Calculated net spin moment per atom and formation energy for crystals that contain chlorine

We calculate the net spin moment per atom and formation energy of 8 crystals that contain chlorine with PBEsol, running VASP 6.6.1, and collect the results in this table. The calculations do not produce the mean atomic mass. We compute it from the formula.

| crystal | structure | net moment per atom (μB) | mean atomic mass (u) | formation energy (eV/atom) |
|---|---|---|---|---|
| Eu4Cl5F3 | P-43m | 2.3 | 70.2 | -2.7941 |
| Eu4ClF7 | P-43m | 2.3 | 64.7 | -3.5455 |
| Cs2FeCl4 | I4/mmm | 0.6 | 66.2 | -1.4842 |
| K3NaFeCl6 | R-3m | 0.4 | 37.2 | -1.5734 |
| Na2ReCl6 | Fm-3m | 0.3 | 49.4 | -1.1208 |
| KLiCrCl6 | F-43m | 0.2 | 34.5 | -1.2961 |
| FeCl2 | Pnn2 | 0.0 | 42.2 | -0.6666 |
| NbVAs2Cl2 | P2/m | 0.0 | 60.8 | -0.6345 |

As a rule, though not without exceptions, the net spin moment per atom is smaller where the formation energy is higher. Compare Cs2FeCl4 with K3NaFeCl6: Cs2FeCl4 has a higher formation energy (-1.4842 eV/atom against -1.5734 eV/atom), and still its net spin moment per atom is larger (0.6 μB against 0.4 μB).